The ionisation energy, band gap and electron affinity of films with (11-20) faces

Listed are 15 films with (11-20) faces with their ionisation energy, band gap and electron affinity, each calculated with PBEsol+D3 in GPAW 26.7.0. Before these calculations, the structures were relaxed with PBEsol.

| crystal | crystal structure | film | ionisation energy (eV) | band gap (eV) | electron affinity (eV) |
|---|---|---|---|---|---|
| BeO(11-20) | wurtzite | 6.7 Å | 7.001 | 6.49 | 0.5 |
| MgZnNF(11-20) | P-6m2 | 3.5 Å | 5.227 | 2.43 | 2.8 |
| Zn2Cd2TeS3(11-20) | P3m1 | 4.0 Å | 6.025 | 2.82 | 3.2 |
| AlGaAsN(11-20) | P3m1 | 3.6 Å | 5.519 | 2.26 | 3.3 |
| Ga3SbAsP(11-20) | P3m1 | 4.1 Å | 5.113 | 1.53 | 3.6 |
| Ga3AsP2(11-20) | P3m1 | 3.9 Å | 5.488 | 1.71 | 3.8 |
| Al2PN(11-20) | P3m1 | 6.9 Å | 5.306 | 1.48 | 3.8 |
| Cd2PI(11-20) | P3m1 | 6.5 Å | 5.411 | 1.53 | 3.9 |
| Bi2TeSe(11-20) | R-3m | 4.7 Å | 4.232 | 0.19 | 4.0 |
| AlGaInAs3(11-20) | P3m1 | 8.2 Å | 5.126 | 1.05 | 4.1 |
| Ga2InP3(11-20) | P3m1 | 7.9 Å | 5.348 | 1.22 | 4.1 |
| Cd2HgTe2Se(11-20) | P3m1 | 9.0 Å | 5.262 | 1.06 | 4.2 |
| SnGeSiC(11-20) | P3m1 | 7.4 Å | 4.607 | 0.27 | 4.3 |
| AlGaPN(11-20) | P3m1 | 5.3 Å | 5.436 | 1.03 | 4.4 |
| Al2InAsP2(11-20) | P3m1 | 10.0 Å | 5.443 | 0.92 | 4.5 |

No crystal in the table exceeds the band gap of BeO(11-20) (6.49 eV), and none falls below that of Bi2TeSe(11-20) (0.19 eV). The electron affinity and the band gap tend to move in opposite directions across the table. A counterexample is Cd2HgTe2Se(11-20), whose electron affinity of 4.2 eV is larger than the 4.0 eV of Bi2TeSe(11-20), while its band gap, 1.06 eV, is larger than the 0.19 eV found for Bi2TeSe(11-20).